## Computed density of states near the Fermi level, defect formation energy and maximum shift of a host atom of hydrogen interstitials

The table below lists the density of states near the Fermi level, defect formation energy and maximum shift of a host atom of 13 hydrogen interstitials, calculated with PBE in the unnamed plane-wave code.

\begin{tabular}{lrrrrr}
\hline
crystal & crystal structure & defect & DOS within 0.4 eV of the Fermi level (states/eV per atom) & defect formation energy (eV) & max. shift of a host atom (Å) \\
\hline
TiW2B6 & R-3m & H interstitial, cell of 37 atoms & 0.4 & 2.4 & 0.07 \\
PtTe2 & CdI2 type & H interstitial, cell of 28 atoms & 0.4 & 0.8 & 0.51 \\
W5Mo2C7 & Cm & H interstitial, cell of 43 atoms & 0.2 & 0.7 & 0.07 \\
Sr4Au3PtAs4 & P6\_3/mmc & H interstitial, cell of 25 atoms & 0.2 & 0.5 & 0.20 \\
LaCu2Ge2 & I4/mmm & H interstitial, cell of 26 atoms & 0.3 & 0.5 & 0.13 \\
Al4CuIr & R-3m & H interstitial, cell of 25 atoms & 0.4 & 0.4 & 0.11 \\
Tl2Pt & I4/mcm & H interstitial, cell of 25 atoms & 0.4 & 0.4 & 0.29 \\
Mg3ZnIn2 & P-62m & H interstitial, cell of 37 atoms & 0.4 & 0.3 & 0.23 \\
HfTi7Si8 & Pm & H interstitial, cell of 33 atoms & 0.4 & 0.2 & 0.06 \\
Hf2V2SiGe & P4mm & H interstitial, cell of 25 atoms & 0.5 & -0.3 & 0.04 \\
MnRu3O8 & C2/m & H interstitial, cell of 25 atoms & 0.6 & -0.3 & 0.27 \\
TaV4Cr & F-43m & H interstitial, cell of 25 atoms & 0.7 & -0.4 & 0.11 \\
AgO & P4\_2/mmc & H interstitial, cell of 33 atoms & 0.5 & -0.4 & 0.45 \\
\hline
\end{tabular}

Crystals with a higher density of states near the Fermi level tend to have a lower defect formation energy, although the trend is not strict. An exception is the H interstitial in TiW2B6: its density of states near the Fermi level (0.4 states/eV per atom) is higher than that of the H interstitial in Sr4Au3PtAs4 (0.2 states/eV per atom), yet its defect formation energy (2.4 eV) is higher than that of the H interstitial in Sr4Au3PtAs4 (0.5 eV).

Only neutral defects are considered here, and the energies assume exchange of atoms with the pure elements.